# Computed maximum atomic spin moment and formation energy of crystals that contain ruthenium

Here are the calculated maximum atomic spin moment and formation energy for 9 crystals that contain ruthenium, obtained with PBE+rVV10L in VASP 6.6.1.

\begin{tabular}{lrrr}
\hline
crystal & structure & max. spin moment of an atom (μB) & formation energy (eV/atom) \\
\hline
CoNiCuRu & F-43m & 1.966 & 0.2764 \\
TaCoNiRu & F-43m & 1.624 & -0.0270 \\
HfCoNiRu & F-43m & 1.817 & -0.1522 \\
TiCoNiRu & F-43m & 1.808 & -0.1685 \\
Ca2TiRuO6 & I4/m & 1.384 & -2.5536 \\
Ba2TiRuO6 & Fm-3m & 1.358 & -2.5679 \\
Ca2HfRuO6 & I4/m & 1.404 & -2.6398 \\
SrCaHfRuO6 & I-4 & 1.401 & -2.6560 \\
Sr2HfRuO6 & I4/m & 1.399 & -2.6819 \\
\hline
\end{tabular}

Crystals with a larger maximum atomic spin moment mostly have a higher formation energy as well, though not without exceptions. Not every pair follows the tendency. Ca2HfRuO6 has a larger maximum atomic spin moment than Ca2TiRuO6 (1.404 μB against 1.384 μB), yet its formation energy of −2.6398 eV/atom is lower than the −2.5536 eV/atom of Ca2TiRuO6. The maximum atomic spin moment is largest for CoNiCuRu (1.966 μB) and smallest for Ba2TiRuO6 (1.358 μB).